Calculated distance to the site's neighbours and change in volume per atom of boron-doped crystals that contain carbon

Listed here are 18 boron-doped crystals that contain carbon together with their distance to the site's neighbours and change in volume per atom, each calculated with PBEsol in the unnamed plane-wave code.

```
crystal	crystal structure	defect	mean distance to neighbours (Å)	change in volume (%)
Zr2CN	P4/mmm	B-doped, cell of 32 atoms	2.33	1.24
Sc2C	CdI2 type	B-doped, cell of 27 atoms	2.33	1.54
ZrTa3C4	Pm-3m	B-doped, cell of 32 atoms	2.26	0.51
HfNbCN	R3m	B-doped, cell of 28 atoms	2.25	0.65
TaNbC2	R-3m	B-doped, cell of 28 atoms	2.25	0.57
Nb2C	CdI2 type	B-doped, −1% biaxial strain in the (0001) plane, cell of 27 atoms	2.21	0.22
SnC	P6_3mc	B-doped, cell of 48 atoms	2.20	0.57
Ti8C5	R-3m	B-doped, cell of 26 atoms	2.20	1.29
TaWC	P3m1	B-doped, cell of 27 atoms	2.17	0.45
TaCr3CN3	P3m1	B-doped, cell of 32 atoms	2.17	0.59
Ti6CN5	C2/m	B-doped, cell of 24 atoms	2.14	1.41
Ti3AlC	Pm-3m	B-doped, cell of 35 atoms	2.11	0.91
NbSi3C4	P3m1	B-doped, cell of 32 atoms	2.07	0.57
ZrSiC2	P3m1	B-doped, cell of 48 atoms	2.05	0.97
V2AlC	P6_3/mmc	B-doped, cell of 32 atoms	2.04	0.57
TiWSi3C5	P3m1	B-doped, cell of 40 atoms	2.02	0.76
Al6C3N2	R-3m	B-doped, cell of 44 atoms	2.01	1.02
Si9C	R3m	B-doped, cell of 40 atoms	2.00	0.28
```

For the 4 entries that contain silicon, the distance to the site's neighbours averages 2.04 Å. The remaining entries average 2.19 Å. The change in volume per atom and the distance to the site's neighbours do not appear to be related in any clear way here.